Crystals of space group Pm that contain fluorine: lattice parameter b, formation energy and volume per atom

Below are 7 crystals of space group Pm that contain fluorine with their lattice parameter b, formation energy and volume per atom. Each value was computed in Quantum ESPRESSO at the PBE level.

```json
[
  {"crystal": "MgPd3N3F3", "b (Å)": 3.078, "formation energy (eV/atom)": -0.3614, "volume per atom (Å³)": 13.7},
  {"crystal": "MgPt3N3F3", "b (Å)": 3.022, "formation energy (eV/atom)": -0.4507, "volume per atom (Å³)": 14.0},
  {"crystal": "MgPd2PtN3F3", "b (Å)": 3.082, "formation energy (eV/atom)": -0.4622, "volume per atom (Å³)": 13.6},
  {"crystal": "MgPdPt2N3F3", "b (Å)": 3.070, "formation energy (eV/atom)": -0.4765, "volume per atom (Å³)": 13.8},
  {"crystal": "La2Y2N3F3", "b (Å)": 3.734, "formation energy (eV/atom)": -2.4499, "volume per atom (Å³)": 17.3},
  {"crystal": "LaLuY2N3F3", "b (Å)": 3.640, "formation energy (eV/atom)": -2.5041, "volume per atom (Å³)": 15.7},
  {"crystal": "SrCaHf2O4F4", "b (Å)": 3.754, "formation energy (eV/atom)": -3.5478, "volume per atom (Å³)": 13.1}
]
```

In most cases, where the formation energy is higher, the lattice parameter b is smaller. Not all pairs follow the trend. MgPd3N3F3 has a higher formation energy than MgPt3N3F3 (-0.3614 eV/atom vs. -0.4507 eV/atom). Its lattice parameter b is larger, though: 3.078 Å vs. 3.022 Å. The lattice parameter b spans from 3.022 Å for MgPt3N3F3 to 3.754 Å for SrCaHf2O4F4.